VASP 6.6.1 calculations with r2SCAN give the maximum atomic spin moment, outward shift of the neighbours and maximum shift of a host atom of the 9 cobalt vacancies listed here.

| crystal | crystal structure | defect | max. spin moment of an atom (μB) | mean outward shift of neighbours (Å) | max. shift of a host atom (Å) |
|---|---|---|---|---|---|
| FeCo | CsCl type | Co vacancy, cell of 31 atoms | 3.07 | −0.069 | 0.07 |
| Cr2CoO4 | spinel | Co vacancy, cell of 27 atoms | 2.76 | 0.115 | 0.12 |
| CoNi | R-3m | Co vacancy, cell of 31 atoms | 1.96 | −0.031 | 0.04 |
| AlCoCu | P3m1 | Co vacancy, cell of 26 atoms | 1.59 | 0.005 | 0.08 |
| BaCoO3 | P6_3/mmc | Co vacancy, cell of 29 atoms | 1.39 | 0.159 | 0.23 |
| Zn2Co3O8 | P6_3mc | Co vacancy, cell of 25 atoms | 0.97 | 0.164 | 0.28 |
| CaCo2As2 | I4/mmm | Co vacancy, cell of 24 atoms | 0.86 | −0.081 | 0.08 |
| CoS2 | Pa-3 | Co vacancy, cell of 23 atoms | 0.85 | 0.064 | 0.07 |
| Al2CoRh | P4/mmm | Co vacancy, cell of 31 atoms | 0.65 | −0.046 | 0.05 |

Crystals with a larger maximum shift of a host atom mostly have a larger outward shift of the neighbours as well. Compared with the Co vacancy in CoNi, the Co vacancy in CaCo2As2 has a larger maximum shift of a host atom, 0.08 Å against 0.04 Å, but a smaller outward shift of the neighbours, −0.081 Å against −0.031 Å. A mean maximum shift of a host atom of 0.21 Å holds for the 3 crystals that contain oxygen, compared with 0.07 Å for the others. Among these crystals, the Co vacancy in Zn2Co3O8 shows the largest maximum shift of a host atom and the Co vacancy in CoNi the smallest, with 0.28 Å and 0.04 Å.